The following values of effective hole mass and minimum direct gap were obtained from mBJ calculations in VASP 6.6.1 for 6 crystals of space group C2/m. The crystal structures had been relaxed with r2SCAN before these calculations. The mean atomic masses are obtained from the formulas, not from the calculations.

| crystal | hole mass (mₑ) | minimum direct gap (eV) | mean atomic mass (u) |
|---|---|---|---|
| La2ScAlO6 | 1.624 | 4.338 | 44.6 |
| V2ZnO6 | 1.506 | 2.715 | 29.3 |
| Sc2AlIn2N5 | 0.775 | 2.473 | 41.7 |
| Sc5AlN6 | 0.447 | 1.607 | 28.0 |
| Y3Sc4N7 | 0.405 | 1.566 | 38.9 |
| Sc2AlN3 | 0.393 | 1.462 | 26.5 |

The order of the crystals by minimum direct gap coincides with their order by effective hole mass in every case. The effective hole mass ranges from 0.393 mₑ for Sc2AlN3 to 1.624 mₑ for La2ScAlO6.